## Crystals of space group R3m: mean nearest-neighbour distances

Here are calculated mean nearest-neighbour distances for 10 crystals of space group R3m. The calculations were done with SevenNet-l3i5 in SevenNet. Mean atomic masses are not from the calculations but from the formulas.

| crystal | mean atomic mass (u) | mean nearest-neighbour distance (Å) |
|---|---|---|
| Si3Ge4Sn | 62 | 2.451 |
| Ga3In2As5 | 81 | 2.537 |
| AlCuAg | 66 | 2.626 |
| SnPb3 | 185 | 2.996 |
| CdHgO2 | 86 | 2.245 |
| HfTi2V2N5 | 45 | 2.114 |
| SiGe13 | 69 | 2.471 |
| Zr2VMo2N5 | 50 | 2.156 |
| AlGaBi2 | 129 | 2.794 |
| ZrSi4C5 | 26 | 1.920 |

- Of all entries, SnPb3 has the largest mean nearest-neighbour distance, at 2.996 Å, and ZrSi4C5 has the smallest, at 1.920 Å.
- As a rule, the larger the mean nearest-neighbour distance, the higher the mean atomic mass, although the trend is not strict.
- AlCuAg does not fit the trend. Compared with CdHgO2, its mean nearest-neighbour distance is larger (2.626 Å against 2.245 Å), while its mean atomic mass is lower (66 u against 86 u).